Calculations with r2SCAN+rVV10 in VASP provided the maximum zone-centre phonon frequency without LO shift, band gap and volume per atom for the 10 crystals that contain oxygen in the following table.

| crystal | structure | max. phonon at Γ, no LO shift (cm⁻¹) | band gap (eV) | volume per atom (Å³) |
|---|---|---|---|---|
| ZrTiPb2O6 | P4/mmm | 767.35 | 2.0 | 13.27 |
| WMoO4 | P-6m2 | 743.08 | 0.5 | 11.32 |
| HfTiPb2O6 | P4/mmm | 776.98 | 2.0 | 12.95 |
| B2O3 | R-3c | 1291.87 | 5.4 | 9.60 |
| CdO | P4/nmm | 463.06 | 0.0 | 13.27 |
| MgAgBO3 | P6_3/mmc | 1226.64 | 1.2 | 10.36 |
| SrO | P4/nmm | 384.96 | 4.1 | 16.25 |
| SiO2 | rutile | 963.75 | 6.5 | 7.76 |
| HgAs2O6 | P-31m | 744.42 | 1.4 | 11.44 |
| AlClO | Pmmn | 826.61 | 6.7 | 14.63 |

The maximum zone-centre phonon frequency without LO shift ranges from 384.96 cm⁻¹ for SrO to 1291.87 cm⁻¹ for B2O3. Where the volume per atom is larger, the maximum zone-centre phonon frequency without LO shift is in most cases lower. Compared with WMoO4, AlClO has the larger volume per atom (14.63 Å³ against 11.32 Å³), but its maximum zone-centre phonon frequency without LO shift, 826.61 cm⁻¹, is higher than the 743.08 cm⁻¹ of WMoO4.